Computed maximum zone-centre phonon frequency without LO shift and minimum optical phonon frequency of crystals of space group P3m1

Calculations with PET-MAD-S 1.6 in UPET supplied the maximum zone-centre phonon frequency without LO shift and minimum optical phonon frequency shown for the 16 crystals of space group P3m1 in this table.

```
crystal       max. phonon at Γ, no LO shift (cm⁻¹)  min. optical phonon at Γ (cm⁻¹)
MgZnHgS3                                       312                            -87.6
HfTiTaN3                                       558                             95.1
Cd5HgTe3S3                                     273                             13.4
Ge5Pb3                                         260                             18.1
ZrSi3Ge2C2                                     839                             43.7
Al2CuPt                                        379                             88.2
BaAlSiH                                       1294                            140.0
YAl3In2N6                                      728                             79.7
AlBP2                                          697                            141.0
Ge7SnPb4                                       256                             20.9
Zn2Pb2TeSe2S                                   275                            -48.2
LuMgCuAs2                                      309                             65.3
GaIn2B3Sb6                                     560                             24.8
MgZn2CdS4                                      382                             40.1
ScGaAsN                                        527                            119.1
Ta3VC2                                         628                             54.1
```

Crystals with a higher maximum zone-centre phonon frequency without LO shift tend to have a higher minimum optical phonon frequency as well, though the trend is not strict. Not every pair follows it, however. For ZrSi3Ge2C2 the maximum zone-centre phonon frequency without LO shift is 839 cm⁻¹ and for ScGaAsN it is 527 cm⁻¹, so ZrSi3Ge2C2 has the higher maximum zone-centre phonon frequency without LO shift, but its minimum optical phonon frequency of 43.7 cm⁻¹ is lower than the 119.1 cm⁻¹ found for ScGaAsN. Taking only the 3 crystals that contain zinc, the minimum optical phonon frequency averages -31.9 cm⁻¹, whereas the others average 69.5 cm⁻¹. Negative values in the phonon table stand for imaginary frequencies, which show that the structure is not stable in this form.